We now look at 19 crystals that contain oxygen. Their band gaps, as given below, come from r2SCANh calculations carried out in VASP 6.6.1. Before these calculations, the structures were relaxed with a different method, PBEsol. We should keep in mind that the mean atomic mass comes from the formula alone, not from the calculations.

| crystal | structure | mean atomic mass (u) | band gap (eV) |
|---|---|---|---|
| SiO2 | P4_2/mnm | 20.0 | 7.33 |
| LaGdP2O8 | I-4m2 | 40.5 | 6.70 |
| Y2O3 | P-3m1 | 45.2 | 5.59 |
| GeO2 | P3_121 | 34.9 | 5.06 |
| TiO2 | P6_422 | 26.6 | 4.74 |
| Sr2HfTiO6 | I4/m | 49.8 | 4.04 |
| TaNbO5 | Pmc2_1 | 50.6 | 3.91 |
| Sr2HfTiO6 | P4/m | 49.8 | 3.72 |
| SnO2 | Fd-3m | 50.2 | 3.39 |
| HfTiPb2O6 | Amm2 | 73.7 | 3.38 |
| NaLaTi2O6 | P4/mmm | 35.4 | 3.25 |
| SnO2 | P3_121 | 50.2 | 3.10 |
| TiO2 | P4_2/mnm | 26.6 | 3.04 |
| FeHO2 | C2/c | 22.2 | 2.50 |
| Li4TaV2BiO12 | R3 | 35.6 | 2.45 |
| NbVO5 | Pm | 32.0 | 1.96 |
| TiTeO4 | Cmmm | 39.9 | 1.53 |
| TaSbO5 | Pmc2_1 | 54.7 | 1.52 |
| CdO | rock salt | 64.2 | 0.79 |

In this table, the band gap and the mean atomic mass show no clear relation to each other. For the band gap, the two extremes are SiO2, at 7.33 eV, and CdO, at 0.79 eV. SnO2 (P3_121) and TiO2 (P4_2/mnm) have nearly the same band gap (3.10 eV and 3.04 eV), yet their values of mean atomic mass differ clearly: 50.2 u against 26.6 u.